We calculate work function and mean nearest-neighbour distance for 14 films that contain palladium with PBE, running the unnamed code, and list the results below.

```
crystal         crystal structure                     film  work function (eV)  mean nearest-neighbour distance (Å)
NiPd5(10-10)                P-3m1                    4.8 Å                 5.1                                2.577
Ga3Pd7(010)                  C2/m                    4.1 Å                 4.7                                2.527
MnZnPd4(010)               P2_1/m                    6.2 Å                 4.6                                2.582
Fe2CoPd(110)               P4/mmm                    7.8 Å                 4.6                                2.460
CuPdRh(0001)                    –  14 Å, Cu at the surface                 4.6                                2.649
ZnPd(101)                  P4/mmm                    4.4 Å                 4.5                                2.621
CuAuPd(001)                     –  12 Å, Cu at the surface                 4.4                                2.659
Ti3Pd5(110)                P4/mmm                   11.7 Å                 4.3                                2.624
AuPdSn2(11-20)              P-3m1                    6.3 Å                 4.2                                2.729
AuPdSn8(010)                 C222                   11.8 Å                 4.0                                2.813
HfPdBi(110)                  I4mm                   11.9 Å                 3.9                                2.822
Mg2PdPt(010)                 C2/m                    4.5 Å                 3.9                                2.680
BaPd2BiSb(010)               Pmm2                    7.3 Å                 3.7                                2.872
LaPd3(111)             Cu3Au type                   12.2 Å                 3.6                                2.927
```

We see a general tendency for a larger work function to go with a smaller mean nearest-neighbour distance. Compare NiPd5(10-10) with Fe2CoPd(110): the work function of NiPd5(10-10) is larger (5.1 eV against 4.6 eV), and still its mean nearest-neighbour distance is larger, at 2.577 Å against 2.460 Å. Among these crystals, LaPd3(111) shows the largest mean nearest-neighbour distance (2.927 Å), while Fe2CoPd(110) shows the smallest (2.460 Å).